# Computed mean nearest-neighbour distance, work function and surface energy for films with (10-10) faces

For 9 films with (10-10) faces, the mean nearest-neighbour distance, work function and surface energy have been calculated with PBE, using VASP 6.6.1. The results are collected in the table below.

| crystal | crystal structure | film | mean nearest-neighbour distance (Å) | work function (eV) | surface energy (J/m²) |
|---|---|---|---|---|---|
| Ti2AlC(10-10) | P6_3/mmc | 13.3 Å | 2.27 | 3.695 | 2.58 |
| Ti(10-10) | hcp | 7.6 Å | 2.80 | 3.817 | 2.01 |
| HfSiC2(10-10) | P6_3mc | 11.7 Å | 1.93 | 3.854 | 1.30 |
| TaCu(10-10) | R-3m | 4.8 Å | 2.61 | 4.199 | 1.82 |
| ReMo(10-10) | R-3m | 4.0 Å | 2.55 | 4.248 | 2.85 |
| VN(10-10) | NiAs type | 4.8 Å | 1.98 | 4.383 | 2.05 |
| NbReSi(10-10) | P-62m | 11.9 Å | 2.53 | 4.465 | 2.56 |
| Al3Ni2(10-10) | P-3m1 | 7.0 Å | 2.38 | 4.527 | 2.13 |
| Ir(10-10) | hcp | 14.3 Å | 2.69 | 5.450 | 2.28 |

Within this set of crystals, the work function gives no reliable indication of the surface energy.